The table below lists the density of states near the Fermi level, formation energy and mean nearest-neighbour distance of 9 crystals of space group Pmm2 that contain nitrogen. All values were calculated with PBE in the unnamed plane-wave code.

```
crystal	DOS within 0.2 eV of the Fermi level (states/eV per atom)	formation energy (eV/atom)	mean nearest-neighbour distance (Å)
AlGaAsN	0.150	-0.32	2.115
Zr2Pb2I3N3	0.426	-0.34	2.573
ZrNbCN	0.778	-0.64	2.259
AlGaSbN	0.329	-0.12	2.154
TaWCN	0.122	-0.57	2.208
HfTaCN	0.628	-0.70	2.269
VMoN2	0.493	-0.75	2.112
NbVCN	0.713	-0.63	2.159
Zr2Pb2Br3N3	0.419	-0.51	2.500
```

The density of states near the Fermi level and the formation energy tend to run in opposite directions here. Where the density of states near the Fermi level is higher, the formation energy is mostly lower. Compare Zr2Pb2I3N3 with TaWCN: the density of states near the Fermi level of Zr2Pb2I3N3 is higher (0.426 states/eV per atom against 0.122 states/eV per atom), while its formation energy is higher (-0.34 eV/atom against -0.57 eV/atom). This runs against the tendency.

The same departure from the tendency also appears for ZrNbCN and VMoN2: the density of states near the Fermi level of ZrNbCN is higher (0.778 states/eV per atom versus 0.493 states/eV per atom), but its formation energy is higher, at -0.64 eV/atom compared with -0.75 eV/atom. For the 4 crystals that contain carbon, the mean density of states near the Fermi level comes to 0.560 states/eV per atom. The remaining crystals give a mean of 0.363 states/eV per atom. The highest density of states near the Fermi level in the table belongs to ZrNbCN (0.778 states/eV per atom). The lowest density of states near the Fermi level belongs to TaWCN (0.122 states/eV per atom).